For 6 crystals that contain manganese I computed the band gap and maximum atomic spin moment with LDA in GPAW 26.7.0, and the results are collected in the table below. These calculations start from structures that had already been relaxed with r2SCAN+rVV10. The mean atomic mass in the table is not a calculated result but follows directly from the formula.

```
crystal,structure,band gap (eV),max. spin moment of an atom (μB),mean atomic mass (u)
MnSb2F12,P-1,1.3,4.4,35
MnPS3,C2/m,0.0,4.2,36
MnSb2S4,C2/m,0.4,4.1,61
Mn2P2Se3S3,R3,0.8,4.0,50
MnTe2,P6_3mc,0.0,3.0,103
MnTeS,P-6m2,0.0,3.0,72
```

The mean atomic mass and the maximum atomic spin moment broadly run against each other here: where the first is higher, the second is usually smaller. This does not hold for MnSb2S4 and Mn2P2Se3S3: the mean atomic mass of MnSb2S4 is higher (61 u compared with 50 u), but its maximum atomic spin moment is larger, 4.1 μB against 4.0 μB.